A table of density and volume per atom for crystals that contain mercury

Each of the 10 crystals that contain mercury in this table has its density and volume per atom from a SevenNet-l3i5 calculation run in SevenNet.

| crystal | density (g/cm³) | volume per atom (Å³) |
|---|---|---|
| Mg6CdHgF16 (C2/m) | 4.2 | 12.61 |
| MgHgS2 (P3m1) | 4.8 | 25.09 |
| Rb3KHg2O4 (Amm2) | 5.0 | 25.36 |
| TiCu2HgS4 (I-42m) | 5.1 | 20.63 |
| Cd3HgTe2S2 (Cm) | 5.7 | 31.18 |
| ZnHg2Se2S (Cm) | 6.7 | 26.96 |
| HgS (wurtzite) | 7.1 | 27.12 |
| HgPbSe2 (R-3m) | 8.7 | 27.04 |
| HgBi2O6 (P4_2/mnm) | 8.8 | 15.04 |
| AuHg2PtGe2 (R-3m) | 11.4 | 22.82 |

Set against each other, the volumes per atom and densities of these crystals scatter without a clear pattern. Mean atomic mass divided by volume per atom gives the density. If the mass is in u and the volume in Å³, a factor of 1.6605 turns the result into g/cm³. Mg6CdHgF16 has the lowest density in the set, 4.2 g/cm³, while that of AuHg2PtGe2 is the highest, at 11.4 g/cm³.

Not all of these crystals are known to be makeable. Calculations like these cannot settle that, and some of the crystals exist only on paper.